Here the calculated lattice parameter b, lattice parameter a and formation energy are shown for 6 crystals of space group P2 that contain oxygen. The values come from LAK calculations carried out in VASP.

| crystal | b (Å) | a (Å) | formation energy (eV/atom) |
|---|---|---|---|
| Si3GeO8 | 5.13 | 4.15 | -2.5277 |
| Ti3GeO8 | 5.50 | 4.53 | -3.0001 |
| GeSn3O8 | 5.67 | 4.66 | -1.9558 |
| NbVIn2O8 | 5.80 | 4.85 | -2.4529 |
| NbIn2SbO8 | 5.83 | 4.89 | -2.2362 |
| TaNbIn2O8 | 5.86 | 4.90 | -2.6808 |

Of the crystals in the table, TaNbIn2O8 has the largest lattice parameter a, at 4.90 Å, and Si3GeO8 has the smallest, at 4.15 Å. If the table is sorted by lattice parameter a, it is also sorted by lattice parameter b, with no crystal out of place. The 3 crystals that contain niobium have a mean lattice parameter a of 4.88 Å, against 4.45 Å for the rest. It should be kept in mind that some of these crystals exist only on paper, and calculations of this kind cannot show whether all of them can be made.